## Crystals of two elements: calculated effective electron masses

The following table summarises calculated effective electron masses for 11 crystals of two elements, obtained with LDA in SIESTA 5.4.2. The crystal structures were not relaxed with the method used for the properties but, in a preceding step, with r2SCAN. The mean atomic mass listed in the table is obtained from the formula, not from the calculations.

| crystal | structure | electron mass (mₑ) | mean atomic mass (u) |
|---|---|---|---|
| Ga4I7 | R-3m | 0.3 | 106.1 |
| HfS2 | Pca2_1 | 0.8 | 80.9 |
| BiO2 | C2/c | 0.7 | 80.3 |
| Ga4Br7 | R-3m | 0.5 | 76.2 |
| HfO2 | rutile | 0.7 | 70.2 |
| In2O3 | Pbcn | 0.1 | 55.5 |
| SnO2 | Pbca | 0.2 | 50.2 |
| Ga2O3 | C2/m | 0.2 | 37.5 |
| GeO2 | rutile | 0.2 | 34.9 |
| SiO2 | rutile | 0.6 | 20.0 |
| B2O3 | P3_121 | 1.6 | 13.9 |

The effective electron mass ranges from 0.1 mₑ for In2O3 to 1.6 mₑ for B2O3. Comparing the mean atomic mass with the effective electron mass across the table reveals no clear trend.